This table lists surface energy and density of states near the Fermi level for 13 films with (001) faces, all calculated with r2SCAN in the unnamed plane-wave code.

```json
[
  {"crystal": "Sn4S5(001)", "crystal structure": "I4/m", "film": "11.1 Å", "surface energy (J/m²)": 0.21, "DOS within 0.2 eV of the Fermi level (states/eV per atom)": 0.443},
  {"crystal": "Ta4InTe4Se4(001)", "crystal structure": "F-43m", "film": "11.2 Å", "surface energy (J/m²)": 0.21, "DOS within 0.2 eV of the Fermi level (states/eV per atom)": 0.388},
  {"crystal": "PdSe2(001)", "crystal structure": "Pa-3", "film": "15.8 Å", "surface energy (J/m²)": 0.29, "DOS within 0.2 eV of the Fermi level (states/eV per atom)": 0.484},
  {"crystal": "ThSb(001)", "crystal structure": "rock salt", "film": "15.7 Å", "surface energy (J/m²)": 0.65, "DOS within 0.2 eV of the Fermi level (states/eV per atom)": 0.614},
  {"crystal": "NiSi(001)", "crystal structure": "P2_13", "film": "11.3 Å", "surface energy (J/m²)": 0.87, "DOS within 0.2 eV of the Fermi level (states/eV per atom)": 0.313},
  {"crystal": "Ag(001)", "crystal structure": "fcc", "film": "8.1 Å", "surface energy (J/m²)": 1.00, "DOS within 0.2 eV of the Fermi level (states/eV per atom)": 0.265},
  {"crystal": "Al(001)", "crystal structure": "fcc", "film": "4.0 Å", "surface energy (J/m²)": 1.13, "DOS within 0.2 eV of the Fermi level (states/eV per atom)": 0.477},
  {"crystal": "GaPt(001)", "crystal structure": "P2_13", "film": "9.9 Å", "surface energy (J/m²)": 1.15, "DOS within 0.2 eV of the Fermi level (states/eV per atom)": 0.321},
  {"crystal": "ThN(001)", "crystal structure": "rock salt", "film": "7.7 Å", "surface energy (J/m²)": 1.30, "DOS within 0.2 eV of the Fermi level (states/eV per atom)": 0.347},
  {"crystal": "Al2Cu2Pt(001)", "crystal structure": "C2/m", "film": "13.4 Å", "surface energy (J/m²)": 1.63, "DOS within 0.2 eV of the Fermi level (states/eV per atom)": 0.262},
  {"crystal": "Ti(001)", "crystal structure": "fcc", "film": "18.3 Å", "surface energy (J/m²)": 1.78, "DOS within 0.2 eV of the Fermi level (states/eV per atom)": 1.799},
  {"crystal": "Ta4NbC4(001)", "crystal structure": "I4/m", "film": "4.4 Å", "surface energy (J/m²)": 2.11, "DOS within 0.2 eV of the Fermi level (states/eV per atom)": 0.469},
  {"crystal": "Ta2NbC3(001)", "crystal structure": "Immm", "film": "14.1 Å", "surface energy (J/m²)": 3.55, "DOS within 0.2 eV of the Fermi level (states/eV per atom)": 0.372}
]
```

Averaged over the 3 crystals that contain tantalum, surface energy comes to 1.96 J/m². For all the others it's 1.00 J/m². Between surface energy and density of states near the Fermi level there's no clear relation in this table.